**Calculated lattice parameter a and lattice parameter b of crystals of space group I2_12_12_1**

For 6 crystals of space group I2_12_12_1, the lattice parameter a and lattice parameter b were calculated with SevenNet-l3i5+D3(BJ) in SevenNet. The results follow. The mean atomic mass is not a computed result. It follows from the chemical formula.

```
crystal,a (Å),b (Å),mean atomic mass (u)
GaAgTeSe,6.0696,6.25,96.0
GaAuTeSe,6.0416,6.20,118.3
GaAgSeS,5.7822,5.97,72.2
LaHfNO2,5.8486,5.85,72.7
GaCuTeSe,5.7979,5.79,85.0
LiGaSeS,5.5547,5.71,46.9
```

Of all entries, GaAgTeSe has the largest lattice parameter a, at 6.0696 Å. LiGaSeS has the smallest, at 5.5547 Å. Where the lattice parameter a is larger, the mean atomic mass is mostly higher too. The trend does not hold for GaAgTeSe against GaAuTeSe. Although GaAgTeSe has a larger lattice parameter a, 6.0696 Å compared with 6.0416 Å, its mean atomic mass of 96.0 u is lower than the 118.3 u of GaAuTeSe. Down the group, the lattice parameter a does not change in one direction: GaCuTeSe 5.7979 Å, GaAgTeSe 6.0696 Å, GaAuTeSe 6.0416 Å.